# Table of band gap and volume per atom: crystals that contain oxygen

This table holds calculated band gap and volume per atom for 10 crystals that contain oxygen. The calculations were done in VASP at the LDA level.

| crystal | band gap (eV) | volume per atom (Å³) |
|---|---|---|
| Hg4TeO7 (F-43m) | 0.00 | 16.8 |
| NaNbO2 (P6_3/mmc) | 1.41 | 10.7 |
| SrTiO3 (I4/mcm) | 1.94 | 11.5 |
| HfTiPb2O6 (P4/m) | 2.05 | 12.6 |
| BiClO (P4/nmm) | 2.53 | 17.7 |
| Y2ZrSiO7 (Cm) | 4.58 | 14.1 |
| TaVSb2O10 (Cm) | 1.10 | 13.0 |
| Si2SnO6 (C222) | 3.29 | 15.9 |
| CaWO4 (I4_1/a) | 3.93 | 12.3 |
| SrNbTeO2 (P4/mmm) | 0.00 | 18.8 |

The volume per atom does not follow the band gap in any clear way here.